**Calculated band gap, ionisation energy and electron affinity of films with (11-20) faces that contain fluorine**

Listed below are the band gap, ionisation energy and electron affinity of 7 films with (11-20) faces that contain fluorine. All values were obtained from PBEsol calculations in GPAW 26.7.0.

```
crystal             crystal structure                     film  band gap (eV)  ionisation energy (eV)  electron affinity (eV)
CaCdF4(11-20)                    R-3m                    3.8 Å          4.372                     7.5                     3.1
CsRbSnF6(11-20)                  P3m1                    9.3 Å          5.102                     8.1                     3.0
Ca6Pb4S5F10(11-20)                  –  10 Å, Pb at the surface          2.236                     5.0                     2.8
NaTlF2(11-20)                    R-3m                    5.2 Å          2.432                     4.9                     2.4
KNaF2(11-20)                     R-3m                    8.7 Å          4.842                     5.8                     1.0
Ba2HF3(11-20)                     R3m                    6.6 Å          3.119                     3.8                     0.7
Cs2HF(11-20)                     R-3m                    8.6 Å          2.395                     3.1                     0.7
```

A higher ionisation energy is mostly accompanied by a larger electron affinity in this table. An exception is CsRbSnF6(11-20): its ionisation energy is higher than that of CaCdF4(11-20) (8.1 eV against 7.5 eV), yet its electron affinity is smaller (3.0 eV against 3.1 eV).